**Results for crystals of space group Cc: mean nearest-neighbour distance, density and band gap**

Below are the mean nearest-neighbour distance, density and band gap of 7 crystals of space group Cc. They were calculated, not measured. The method was rev-vdW-DF2, and the program was VASP 6.6.1. Mean atomic masses come from the formulas alone. No calculation was needed for them.

\begin{tabular}{lrrrr}
\hline
crystal & mean atomic mass (u) & mean nearest-neighbour distance (Å) & density (g/cm³) & band gap (eV) \\
\hline
SnPHO3 & 33 & 1.61 & 3.9 & 3.47 \\
MoBr2O2 & 58 & 2.04 & 4.2 & 1.07 \\
ReMoS4 & 68 & 2.39 & 6.4 & 0.00 \\
WMoS4 & 68 & 2.41 & 6.3 & 0.92 \\
Hg4Se3S & 134 & 2.53 & 8.4 & 0.81 \\
Ge4Se3S & 70 & 2.54 & 5.1 & 0.71 \\
WMoTe4 & 132 & 2.73 & 8.5 & 0.81 \\
\hline
\end{tabular}

- The density ranges from 3.9 g/cm³ for SnPHO3 to 8.5 g/cm³ for WMoTe4.
- Where the density is higher, the mean atomic mass is mostly higher too.
- An exception appears with ReMoS4 and Ge4Se3S. With 6.4 g/cm³, ReMoS4 has the higher density, while Ge4Se3S has 5.1 g/cm³. The mean atomic mass of ReMoS4, 68 u, is lower than the 70 u of Ge4Se3S.
- Comparison: Ge4Se3S against ReMoS4. The mean atomic mass is larger for Ge4Se3S. Its volume per atom is also larger, 22.8 Å³ against 17.7 Å³. Density equals mean atomic mass divided by volume per atom. The volume difference is the reason Ge4Se3S is less dense.